# Calculated Young's modulus and net spin moment per atom for crystals that contain chromium

What follows are calculated Young's modulus and net spin moment per atom for 13 crystals that contain chromium. I did the calculations in the unnamed code at the r2SCAN level.

\begin{tabular}{lrrr}
\hline
crystal & structure & Young's modulus (GPa) & net moment per atom (μB) \\
\hline
Li3CrS4 & P-43m & 15 & 0.12 \\
Rb3Cr2Cl9 & P6\_3/mmc & 19 & 0.43 \\
CrReO4 & P-43m & 43 & 0.83 \\
CsCrS2 & R-3m & 90 & 0.75 \\
KCrS2 & R-3m & 97 & 0.75 \\
CrBiO3 & R32 & 122 & 0.60 \\
TiCrSiC3 & P3m1 & 124 & 0.33 \\
CrPd4 & I4/m & 126 & 0.71 \\
Cr2Pd5Pt & I4/mmm & 173 & 0.78 \\
MgCr2O4 & I4\_1/amd & 200 & 0.00 \\
Cr2Pd3Pt3 & Fmmm & 208 & 0.73 \\
CrMoC2 & P4/mmm & 447 & 0.50 \\
CrN & I4/mmm & 467 & 0.00 \\
\hline
\end{tabular}

The Young's modulus ranges from 15 GPa for Li3CrS4 up to 467 GPa for CrN. Net spin moment per atom and Young's modulus don't seem to be connected here in any obvious way. If I take only the 3 crystals that contain sulfur, the Young's modulus averages 67 GPa. The others average 193 GPa.